### Films that contain silicon: ionisation energy, band gap and electron affinity

Each row is one of 8 films that contain silicon, and the columns give its ionisation energy, band gap and electron affinity as calculated with PBE0@PBE using GPAW 26.7.0. The crystal structures were relaxed beforehand with another method, PBE.

```
crystal        crystal structure             film  ionisation energy (eV)  band gap (eV)  electron affinity (eV)
SiSe2(110)                 I-42d           10.0 Å                   7.241          3.668                     3.6
ZnSiN2(11-20)               P3m1            9.2 Å                   6.549          3.180                     3.4
SiO2(100)               P4_2/mnm            8.5 Å                  10.428          7.269                     3.2
SiGe6(001)                  C2/m  9.2 Å, H-capped                   5.058          2.011                     3.0
MgSiN2(11-20)               P3m1            4.7 Å                   6.417          3.520                     2.9
SiGe5(100)                 I-4m2  6.1 Å, H-capped                   5.367          2.618                     2.7
ZrSiO4(110)             I4_1/amd            9.4 Å                   9.475          7.036                     2.4
SiC(11-20)              wurtzite  4.6 Å, H-capped                   6.522          5.417                     1.1
```

Knowing the ionisation energy of a crystal here tells you little about its electron affinity. For ZnSiN2(11-20) the ionisation energy is 6.549 eV and the electron affinity 3.4 eV. For SiC(11-20) these are 6.522 eV and 1.1 eV: nearly the same ionisation energy, clearly different electron affinity.